## Crystals that contain molybdenum compared by maximum atomic spin moment and density

The table lists maximum atomic spin moment and density for 6 crystals that contain molybdenum, all calculated at the r2SCAN level with the unnamed plane-wave code.

| crystal | max. spin moment of an atom (μB) | density (g/cm³) |
|---|---|---|
| V3MoO8 (C2/m) | 1.21 | 5.112 |
| Sr2WMoO6 (Fm-3m) | 1.25 | 7.133 |
| MoO2 (fluorite) | 1.46 | 7.119 |
| Sr2NiMoO6 (I4/m) | 1.66 | 5.838 |
| MoP2 (Pa-3) | 1.98 | 4.811 |
| Ba2MnMoO6 (I4/mmm) | 4.15 | 6.322 |

Plotted against each other, maximum atomic spin moment and density show no clear pattern for these crystals. The density ranges from 4.811 g/cm³ for MoP2 to 7.133 g/cm³ for Sr2WMoO6. These calculations say nothing about whether every crystal here can be made. Several may exist only on paper.